Calculations with r2SCAN, carried out in VASP 6.6.1, yielded the density of states near the Fermi level and substitution energy of the 19 point defects in crystals that contain nickel shown in the table.

| crystal | crystal structure | defect | DOS within 0.4 eV of the Fermi level (states/eV per atom) | substitution energy (eV) |
|---|---|---|---|---|
| NiSi | Pmmn | Al-doped, cell of 32 atoms | 0.2 | −0.429 |
| SrNi2Ge | P6_3/mmc | Pd-doped, cell of 32 atoms | 0.6 | −0.388 |
| In2Ni3Se2 | R-3m | Pt-doped, cell of 28 atoms | 0.5 | −0.257 |
| Al6CoNi | P-6m2 | Fe-doped, cell of 32 atoms | 0.3 | −0.216 |
| NiCu | P4/mmm | Pd-doped, cell of 32 atoms | 1.4 | −0.175 |
| NiPdSi2 | Pmn2_1 | Co-doped, cell of 32 atoms | 0.3 | −0.168 |
| Nb2Ni | I4/mcm | Zr-doped, cell of 24 atoms | 1.0 | −0.092 |
| NiPtSi2 | P4mm | Co-doped, cell of 32 atoms | 0.2 | 0.097 |
| YAlNi | P-62m | Cu-doped, cell of 27 atoms | 0.7 | 0.306 |
| Al4NiCu | P3m1 | Si-doped, cell of 24 atoms | 0.3 | 0.340 |
| Al3Ni2 | P-3m1 | Co-doped, cell of 45 atoms | 0.3 | 0.519 |
| ZrNi2Si2 | I4/mmm | Cu-doped, cell of 25 atoms | 0.5 | 0.743 |
| Ni4W | I4/m | Au-doped, cell of 30 atoms | 0.9 | 0.775 |
| CoNiSi4 | R-3m | Zn-doped, cell of 24 atoms | 0.3 | 0.967 |
| NiWP | P-62m | S-doped, cell of 27 atoms | 0.6 | 1.882 |
| NiSi2 | fluorite | Be-doped, cell of 24 atoms | 0.3 | 2.263 |
| Ni3PtSi4 | Pm | Ag-doped, cell of 32 atoms | 0.3 | 2.666 |
| Ni3Si | Cu3Au type | Bi-doped, cell of 32 atoms | 0.6 | 3.203 |
| AlNi | CsCl type | Sn-doped, cell of 32 atoms | 0.4 | 3.808 |

The substitution energy ranges from −0.429 eV for Al-doped NiSi to 3.808 eV for Sn-doped AlNi. Within this set, the density of states near the Fermi level gives no clear indication of the substitution energy. Defect energies are stated for neutral defects, with atoms exchanged with the pure elements.